Calculations with PBE in FLEUR provided the effective electron mass and band gap of 9 crystals that contain lutetium, which are presented in the following table. The geometries were taken from an earlier relaxation with PBEsol. Unlike the other columns, the mean atomic mass is not a result of the calculations but is obtained from the formula of each crystal.

```
crystal,mean atomic mass (u),electron mass (mₑ),band gap (eV)
Lu3InN4 (I4/mmm),87,0.228,0.7
LuAgS2 (I4_1/amd),87,0.262,0.7
Lu2Zr2O7 (Fd-3m),59,0.565,2.3
LuAl3N4 (P3m1),39,0.310,2.8
LuAl2InO6 (R3),44,0.370,3.0
LaLuO3 (P6_3/mmc),72,0.438,3.3
LuScO3 (P3m1),54,1.009,3.6
La2LuScO6 (P3m1),59,1.329,3.6
LuScAl2O6 (P-3m1),37,0.418,4.0
```

- A positive relation between band gap and effective electron mass is apparent. Crystals whose band gap is larger generally have a larger effective electron mass, though not in every case.
- An exception is LuAl2InO6. Its band gap (3.0 eV) is larger than that of Lu2Zr2O7 (2.3 eV), yet its effective electron mass, 0.370 mₑ, is smaller than the 0.565 mₑ of Lu2Zr2O7.
- Taking separately the 3 crystals that contain scandium, one finds a mean effective electron mass of 0.919 mₑ for them and of 0.362 mₑ for the rest.
- Of all entries, La2LuScO6 has the largest effective electron mass and Lu3InN4 the smallest effective electron mass, at 1.329 mₑ and 0.228 mₑ respectively.